# Surface energy and band gap: values for films with (101) faces

Calculations with LDA in GPAW supplied the surface energy and band gap shown below for 7 films with (101) faces.

```
crystal       crystal structure    film  surface energy (J/m²)  band gap (eV)
Re2B(101)                I4/mcm   7.0 Å                   3.76           0.00
YTi2Ga4(101)             I4/mmm  12.5 Å                   1.62           0.00
CuO(101)               P4_2/mmc  10.0 Å                   0.91           0.00
Mg2Ni(101)               I4/mcm   5.9 Å                   1.25           0.00
TlSe(101)                I4/mcm   7.8 Å                   0.50           0.49
InTlTe2(101)             I4/mcm   5.4 Å                   0.29           0.85
InTlSe2(101)             I4/mcm   5.1 Å                   0.31           1.58
```

There is a general tendency for the surface energy to be lower in crystals with a larger band gap. One exception is InTlSe2(101): its band gap of 1.58 eV is larger than the 0.85 eV of InTlTe2(101), but its surface energy, 0.31 J/m², is higher than that of InTlTe2(101), 0.29 J/m².

Crystals that contain thallium, 3 in number, show a mean surface energy of 0.37 J/m², compared with 1.89 J/m² for the rest. Of the crystals listed, Re2B(101) has the highest surface energy, at 3.76 J/m², and InTlTe2(101) the lowest, at 0.29 J/m².